## Computed density and volume per atom, crystals with the zinc-blende structure

Calculations with SevenNet-0 in SevenNet gave the density and volume per atom shown below for 16 crystals with the zinc-blende structure. The mean atomic mass is not a calculated result. It follows from the chemical formula.

| crystal | density (g/cm³) | mean atomic mass (u) | volume per atom (Å³) |
|---|---|---|---|
| CdTe | 5.47 | 120.0 | 36.4 |
| HgS | 7.12 | 116.3 | 27.1 |
| GeSn | 5.30 | 95.7 | 30.0 |
| CuI | 5.70 | 95.2 | 27.7 |
| SiSn | 4.40 | 73.4 | 27.7 |
| CuSe | 5.68 | 71.3 | 20.8 |
| BSb | 5.99 | 66.3 | 18.4 |
| InN | 6.61 | 64.4 | 16.2 |
| TiGe | 4.03 | 60.2 | 24.8 |
| MoC | 6.92 | 54.0 | 12.9 |
| SiGe | 3.82 | 50.4 | 21.9 |
| CuCl | 4.15 | 49.5 | 19.8 |
| GaSi | 3.63 | 48.9 | 22.4 |
| LiCl | 1.67 | 21.2 | 21.1 |
| AlN | 3.20 | 20.5 | 10.6 |
| MgO | 2.72 | 20.2 | 12.3 |

The volume per atom ranges from 10.6 Å³ for AlN to 36.4 Å³ for CdTe. Most crystals with a higher mean atomic mass also show a larger volume per atom. The tendency does not hold for BSb and GaSi. Although BSb has the higher mean atomic mass, 66.3 u against 48.9 u, its volume per atom of 18.4 Å³ is smaller than the 22.4 Å³ of GaSi.